Calculated with PET-MAD-S 1.6 in UPET 0.3.1, the density and formation energy of 10 crystals that contain indium are collected in the table below.

| crystal | structure | density (g/cm³) | formation energy (eV/atom) |
|---|---|---|---|
| ScAlIn2As4 | P3m1 | 4.612 | −0.580 |
| AlGaIn2S6 | R3 | 4.343 | −0.831 |
| Y2GaInSe6 | P-3m1 | 4.804 | −1.029 |
| Y2Sc3InN6 | Pm | 4.764 | −1.667 |
| In5CuS8 | F-43m | 4.818 | −0.764 |
| In3Ag3SnSb | Pm | 7.913 | 0.040 |
| AlGa3In2N6 | P3m1 | 6.062 | −0.573 |
| Y2In3BN6 | Cm | 5.858 | −0.572 |
| AlInTe2 | R-3m | 5.762 | −0.397 |
| AlIn4Sb3As2 | R3m | 5.333 | −0.278 |

Of all entries, In3Ag3SnSb has the highest density, at 7.913 g/cm³, and AlGaIn2S6 the lowest, at 4.343 g/cm³. In most cases, the crystals whose density is higher also have a higher formation energy. AlGa3In2N6 and AlIn4Sb3As2 go against this tendency. The density of AlGa3In2N6 is higher (6.062 g/cm³ against 5.333 g/cm³), but its formation energy is lower (−0.573 eV/atom against −0.278 eV/atom). A further exception is Y2GaInSe6: its density of 4.804 g/cm³ is higher than the 4.612 g/cm³ of ScAlIn2As4, yet its formation energy, −1.029 eV/atom, is lower than that of ScAlIn2As4 (−0.580 eV/atom).